This table covers 6 crystals of space group Imm2. Listed are effective hole mass and Young's modulus, calculated at the GFN1-xTB level with tblite.

| crystal | hole mass (mₑ) | Young's modulus (GPa) |
|---|---|---|
| B3AsP2 | 0.22 | 311.3 |
| B5As3N2 | 0.29 | 362.7 |
| B3P2N | 0.32 | 399.4 |
| B5P3N2 | 0.36 | 427.7 |
| SiGeC14 | 0.81 | 632.4 |
| SiC3 | 1.05 | 506.3 |

Values of effective hole mass range from 0.22 mₑ for B3AsP2 to 1.05 mₑ for SiC3. The table shows a tendency for Young's modulus to be higher where effective hole mass is larger. The tendency does not hold for SiC3 and SiGeC14. With effective hole mass values of 1.05 mₑ and 0.81 mₑ, the Young's modulus of SiC3 is lower: 506.3 GPa against 632.4 GPa. The 3 crystals that contain phosphorus have a mean effective hole mass of 0.30 mₑ. The others average 0.72 mₑ.